## Calculated electron affinity, minimum direct gap and ionisation energy of films that contain aluminium

Take 13 films that contain aluminium. Their electron affinity, minimum direct gap and ionisation energy, as listed below, were obtained from LDA calculations in SIESTA 5.4.2. All structures had already been relaxed with PBEsol. The values here were calculated on those structures.

\begin{tabular}{lrrrrr}
\hline
crystal & crystal structure & film & electron affinity (eV) & minimum direct gap (eV) & ionisation energy (eV) \\
\hline
Al2AsP(11-20) & R3m & 5.9 Å & 5.2 & 0.2 & 5.430 \\
AlGaInN3(010) & Cm & 4.9 Å & 4.5 & 0.8 & 5.257 \\
AlGa4As3P2(100) & I-4m2 & 7.9 Å & 4.3 & 1.4 & 5.294 \\
Al2InSbAs2(100) & Imm2 & 4.2 Å & 3.9 & 1.5 & 5.329 \\
Ga3AlN4(010) & Cm & 4.7 Å & 4.3 & 1.5 & 5.767 \\
Al2GaIn2As5(11-20) & R3m & 4.1 Å & 3.8 & 1.9 & 5.492 \\
Al5GaN6(10-10) & P31m & 4.7 Å & 3.7 & 2.0 & 5.677 \\
Al4SiO8(001) & C2/m & 7.4 Å & 4.6 & 2.3 & 6.954 \\
AlB3N4(11-20) & P3m1 & 5.4 Å & 3.4 & 2.5 & 5.812 \\
AlN(10-10) & wurtzite & 5.4 Å & 3.3 & 2.8 & 5.989 \\
Al2O3(001) & C2/m & 5.5 Å & 4.0 & 3.0 & 7.003 \\
YAlO3(100) & Pnma & 10.7 Å & 3.0 & 3.6 & 6.584 \\
NbAlO4(010) & Pnc2 & 4.6 Å & 5.1 & 3.8 & 8.900 \\
\hline
\end{tabular}

In the table, NbAlO4(010) has the largest minimum direct gap. That value is 3.8 eV. At the other end sits Al2AsP(11-20), with 0.2 eV. Put the minimum direct gap next to the ionisation energy. Where the minimum direct gap is larger, the ionisation energy is mostly higher as well. Not every pair follows this. For AlGa4As3P2(100), the minimum direct gap is 1.4 eV, above the 0.2 eV of Al2AsP(11-20). But the ionisation energy of AlGa4As3P2(100) is 5.294 eV, which is lower than the 5.430 eV of Al2AsP(11-20). Here is another exception. AlN(10-10) has the larger minimum direct gap, 2.8 eV against 2.3 eV for Al4SiO8(001). Still, its ionisation energy is lower: 5.989 eV against 6.954 eV. Now split the table. 4 crystals contain oxygen. Their mean minimum direct gap is 3.2 eV. The others average 1.6 eV.